The following table holds calculated basal-plane Drude plasma energy and elastic constant C13 for 11 crystals that contain copper. The calculations used PBEsol and were run in the unnamed plane-wave code.

| crystal | basal-plane Drude plasma energy (eV) | C13 (GPa) |
|---|---|---|
| TiAlCoCu (P4mm) | 4.421 | 136.52 |
| Cu2Mo (P6/mmm) | 4.441 | 123.10 |
| SrCuAgGe2 (I-4m2) | 5.074 | 57.95 |
| La2CuAu (P4/mmm) | 5.303 | 53.68 |
| BaNiCu2 (R3m) | 5.329 | 21.55 |
| TiTaCu (P4/nmm) | 5.950 | 127.82 |
| Al2Ni3Cu (P4/mmm) | 6.213 | 169.97 |
| CuAgRu (P3m1) | 6.858 | 113.22 |
| CuAgSn (R-3m) | 7.199 | 60.54 |
| LiCu2 (P6/mmm) | 7.363 | 25.60 |
| Cu2AgSn (P-6m2) | 8.274 | 75.33 |

The highest elastic constant C13 in the table belongs to Al2Ni3Cu, the lowest elastic constant C13 to BaNiCu2. In this table, the basal-plane Drude plasma energy and the elastic constant C13 are not related in any clear way.